Values of gap between filled and empty levels and maximum atomic spin moment for nitrogen-doped crystals

Each of the 10 nitrogen-doped crystals below is given with its gap between filled and empty levels and maximum atomic spin moment. These were calculated with r2SCAN+D3(BJ) in the unnamed code. The geometries come from an earlier relaxation with r2SCAN.

```
crystal     crystal structure                     defect  gap between filled and empty levels (eV)  max. spin moment of an atom (μB)
SrS                 rock salt  N-doped, cell of 54 atoms                                      0.00                               0.9
VS2O8                      R3  N-doped, cell of 33 atoms                                      0.68                               0.8
LiNbO3                    R3c  N-doped, cell of 40 atoms                                      1.14                               0.6
La2Si2O7               P2_1/m  N-doped, cell of 44 atoms                                      1.43                               0.5
Li2GeO3                Cmc2_1  N-doped, cell of 36 atoms                                      1.49                               0.6
Ta2O5                    Cmmm  N-doped, cell of 28 atoms                                      1.69                               0.6
CaSeO4                 I4_1/a  N-doped, cell of 24 atoms                                      1.78                               0.6
MgSc2GeO6              P2_1/c  N-doped, cell of 40 atoms                                      1.83                               0.6
CsBe2BO3F2                R32  N-doped, cell of 36 atoms                                      2.37                               0.4
KBe2BO3F2                 R32  N-doped, cell of 36 atoms                                      2.43                               0.4
```

The gap between filled and empty levels and the maximum atomic spin moment tend to run opposite. A larger gap between filled and empty levels usually comes with a smaller maximum atomic spin moment. N-doped CaSeO4 and N-doped La2Si2O7 go against this. The gap between filled and empty levels of N-doped CaSeO4 is larger, 1.78 eV against 1.43 eV. Yet its maximum atomic spin moment is larger, 0.6 μB against 0.5 μB. The gap between filled and empty levels is largest for N-doped KBe2BO3F2 (2.43 eV) and smallest for N-doped SrS (0.00 eV).